The longitudinal speed of sound and volume per atom shown for these 10 crystals of space group P3m1 that contain tin are calculated values, obtained with PBE in GPAW. The mean atomic mass column is read off the formula, not computed in the runs.

```
crystal	longitudinal speed of sound (km/s)	mean atomic mass (u)	volume per atom (Å³)
K2Sn2SbP	3.368	78	33.87
GeSn	3.835	96	29.98
GeSn2Te2Se	3.126	107	29.70
Ge2SnTe2Se	3.240	100	28.19
SnPb2SeS2	3.018	113	27.28
Ge2SnTeSe2	3.295	92	26.58
Si2Ge3Sn	5.150	65	24.56
Si3Sn	6.001	51	23.97
Si5Sn	6.738	43	22.78
Si4SnC5	9.665	29	11.64
```

SnPb2SeS2 has the lowest longitudinal speed of sound in the set, 3.018 km/s, while that of Si4SnC5 is the highest, at 9.665 km/s. A higher longitudinal speed of sound generally goes with a lower mean atomic mass here, although individual crystals may not follow it. One pair that goes against it is GeSn and K2Sn2SbP. Although GeSn has the higher longitudinal speed of sound, 3.835 km/s compared with 3.368 km/s, its mean atomic mass of 96 u is higher than the 78 u of K2Sn2SbP. The 4 crystals that contain silicon have a mean longitudinal speed of sound of 6.889 km/s, against 3.314 km/s for the rest.